**Calculated mean nearest-neighbour distance, bulk modulus and longitudinal speed of sound of crystals of space group P-43m**

We consider here 9 crystals of space group P-43m, whose mean nearest-neighbour distance, bulk modulus and longitudinal speed of sound were computed with PET-OMat-S in UPET 0.3.1 and are listed in the table that follows.

```
crystal      mean nearest-neighbour distance (Å)  bulk modulus (GPa)  longitudinal speed of sound (km/s)
MnCd3Te4                                   2.787                37.0                                 3.1
Cd3HgSe4                                   2.692                43.5                                 3.3
Ga3InSb4                                   2.725                42.4                                 3.8
Lu3YNi4Sb4                                 2.711                91.4                                 4.4
Ti4Co3IrSb4                                2.572               132.9                                 5.3
Li4Ga4Si3Ge                                2.549                63.8                                 5.7
Mg4OsN4                                    2.089               127.7                                 6.6
Ti3SiC4                                    1.974               162.6                                 7.9
B4P3N                                      1.801               176.8                                11.6
```

In most cases, the crystal with the higher longitudinal speed of sound of a given pair is the one with the smaller mean nearest-neighbour distance. Compare Ga3InSb4 with Cd3HgSe4: the longitudinal speed of sound is higher for Ga3InSb4 (3.8 km/s, against 3.3 km/s), whereas the mean nearest-neighbour distance is larger (2.725 Å, against 2.692 Å). At 2.787 Å, the mean nearest-neighbour distance of MnCd3Te4 is the largest in the table, whereas that of B4P3N, at 1.801 Å, is the smallest.